Longitudinal speed of sound, transverse speed of sound and estimated Vickers hardness of crystals that contain antimony: calculated values

For 13 crystals that contain antimony, the longitudinal speed of sound, transverse speed of sound and estimated Vickers hardness given here were obtained from calculations with PET-OMAD-S, performed in UPET 0.3.1.

| crystal | longitudinal speed of sound (km/s) | transverse speed of sound (km/s) | estimated Vickers hardness (GPa) |
|---|---|---|---|
| In4Sb3P (Cm) | 3.60 | 1.9 | 2.9 |
| GaInSb2 (Ima2) | 3.62 | 2.0 | 3.4 |
| GaIn3Sb2As2 (P-4m2) | 3.76 | 2.0 | 3.5 |
| AlIn4Sb4As (R3m) | 3.79 | 2.1 | 3.5 |
| AlSb (wurtzite) | 4.56 | 2.5 | 4.0 |
| AlGa3Sb4 (P-43m) | 4.01 | 2.3 | 4.1 |
| Ga4In2SbAs3P2 (P1) | 4.45 | 2.5 | 4.8 |
| AlGa2SbAs2 (I-4m2) | 4.56 | 2.6 | 5.0 |
| Ga3SbAs2 (I-4m2) | 4.35 | 2.5 | 5.1 |
| AlBSb2 (R3m) | 4.75 | 2.7 | 5.5 |
| InBSbP (R3m) | 4.93 | 2.8 | 6.4 |
| GaBSbAs (R3m) | 5.02 | 2.9 | 7.3 |
| B3Sb2As (P3m1) | 6.08 | 3.7 | 12.0 |

Among the crystals in the table, B3Sb2As has the highest estimated Vickers hardness, at 12.0 GPa, and In4Sb3P has the lowest estimated Vickers hardness, at 2.9 GPa. The table shows a tendency for the estimated Vickers hardness to increase along with the transverse speed of sound, such that crystals with a higher transverse speed of sound mostly have a higher estimated Vickers hardness. AlSb and AlGa3Sb4 do not follow the tendency. The transverse speed of sound is 2.5 km/s for AlSb and 2.3 km/s for AlGa3Sb4, so higher for AlSb, while the estimated Vickers hardness of AlSb (4.0 GPa) is lower than that of AlGa3Sb4 (4.1 GPa). Taken as a group, the 4 crystals that contain boron reach a mean estimated Vickers hardness of 7.8 GPa. The mean for the rest of the table is 4.0 GPa.